The table lists the maximum atomic spin moment and maximum gap near the Fermi level of 11 point defects in crystals that contain oxygen, calculated with PBEsol in VASP.

| crystal | crystal structure | defect | max. spin moment of an atom (μB) | max. gap near the Fermi level (eV) |
|---|---|---|---|---|
| SiO2 | Fddd | Si vacancy, cell of 35 atoms | 0.8 | 3.820 |
| La2LuYO6 | Pm | La vacancy (site 1 of 2), cell of 29 atoms | 0.4 | 3.685 |
| Mg2SiO4 | P-3m1 | 6.25% N | 0.5 | 2.983 |
| K2Al2Sb2O7 | P-3m1 | Sn-doped, cell of 26 atoms | 0.3 | 2.309 |
| MgGa2O4 | R3m | Mg vacancy (4-fold site), cell of 27 atoms | 0.5 | 1.820 |
| GaNO4 | I-4 | Ge-doped, cell of 24 atoms | 0.4 | 1.661 |
| Na3ClO | Pm-3m | 12.5% P | 0.3 | 1.495 |
| ZrHfGe2O8 | I-4 | P-doped, cell of 24 atoms | 0.1 | 1.098 |
| NbVO5 | Cc | N-doped, cell of 28 atoms | 0.5 | 0.934 |
| Cr2O3 | R-3c | H interstitial, cell of 41 atoms | 2.9 | 0.915 |
| Li2NbBiO6 | R3 | Li-on-Nb antisite, cell of 40 atoms | 0.6 | 0.773 |

Of all entries, the Si vacancy in SiO2 has the largest maximum gap near the Fermi level, 3.820 eV, and the Li-on-Nb antisite in Li2NbBiO6 the smallest, 0.773 eV. The maximum gap near the Fermi level does not follow the maximum atomic spin moment in any clear way here.